The bulk modulus and volume per atom of 6 crystals of three elements appear in the table that follows. They come from calculations with PBE, carried out in GPAW 26.7.0. The mean atomic mass listed here is fixed by the formula and is not part of the computed data.

| crystal | bulk modulus (GPa) | mean atomic mass (u) | volume per atom (Å³) |
|---|---|---|---|
| In3SbAs2 (Imm2) | 45.12 | 102.68 | 31.5 |
| YInPd (half-Heusler) | 74.26 | 103.38 | 24.8 |
| Ga4As3P (P-43m) | 66.35 | 66.83 | 23.3 |
| Si6SnC (P-42m) | 90.52 | 37.40 | 19.1 |
| Ta2VSi6 (C222) | 180.02 | 64.59 | 14.2 |
| YAsO4 (I4_1/amd) | 123.25 | 37.97 | 13.5 |

At one end of the range of volumes per atom stands In3SbAs2, with 31.5 Å³. At the other end is YAsO4, with 13.5 Å³. Crystals with a larger volume per atom tend, on the whole, to have a lower bulk modulus. Compare YInPd with Ga4As3P: YInPd has the larger volume per atom, 24.8 Å³ as against 23.3 Å³, and yet its bulk modulus (74.26 GPa) is higher than that of Ga4As3P (66.35 GPa). Volumes calculated with PBE tend to be slightly too large, and the densities correspondingly slightly too small.